## Crystals of space group Amm2, computed mean nearest-neighbour distance and minimum direct gap

For 16 crystals of space group Amm2, the mean nearest-neighbour distance and minimum direct gap were calculated in SIESTA with AM05. The results are tabulated here. The column of mean atomic mass comes from the chemical formula alone.

| crystal | mean nearest-neighbour distance (Å) | mean atomic mass (u) | minimum direct gap (eV) |
|---|---|---|---|
| Li2NbVO6 | 1.8233 | 25.37 | 2.3 |
| CaTiO3 | 1.9768 | 27.19 | 2.8 |
| Li2NbSbO6 | 1.9152 | 32.45 | 1.3 |
| MgZn3O4 | 1.9512 | 35.56 | 1.5 |
| BaCaTi2O6 | 2.0282 | 36.91 | 2.4 |
| KLaTi2O6 | 2.0747 | 36.97 | 2.2 |
| Al3InP4 | 2.3965 | 39.96 | 1.4 |
| Na2BrCl | 2.8843 | 40.33 | 3.8 |
| KLaZr2O6 | 2.1927 | 45.64 | 3.3 |
| Ca2NbBiO6 | 2.0140 | 47.80 | 3.2 |
| GeSnO3 | 1.9950 | 47.87 | 2.0 |
| Sr2ZrHfO6 | 2.1644 | 54.09 | 3.8 |
| Sr2NbBiO6 | 2.0389 | 57.31 | 3.3 |
| KLaHf2O6 | 2.1898 | 63.10 | 3.6 |
| Cd4SeS3 | 2.5340 | 78.10 | 1.0 |
| Cd3PbS4 | 2.5772 | 84.08 | 1.7 |

Of all entries, Na2BrCl shows the largest mean nearest-neighbour distance (2.8843 Å) and Li2NbVO6 the smallest mean nearest-neighbour distance (1.8233 Å). Where the mean nearest-neighbour distance is larger, the mean atomic mass is usually higher too. One case against the trend: for Al3InP4 the mean nearest-neighbour distance is 2.3965 Å and the mean atomic mass is 39.96 u, for Sr2NbBiO6 the mean nearest-neighbour distance is 2.0389 Å and the mean atomic mass is 57.31 u. The larger mean nearest-neighbour distance here comes with the lower mean atomic mass. Na2BrCl compared with KLaHf2O6 is an exception too. Although the mean nearest-neighbour distance of Na2BrCl is larger (2.8843 Å against 2.1898 Å), its mean atomic mass is lower: 40.33 u against 63.10 u. Down the group, in the series KLaTi2O6 2.0747 Å, KLaZr2O6 2.1927 Å, KLaHf2O6 2.1898 Å, the mean nearest-neighbour distance follows no single direction.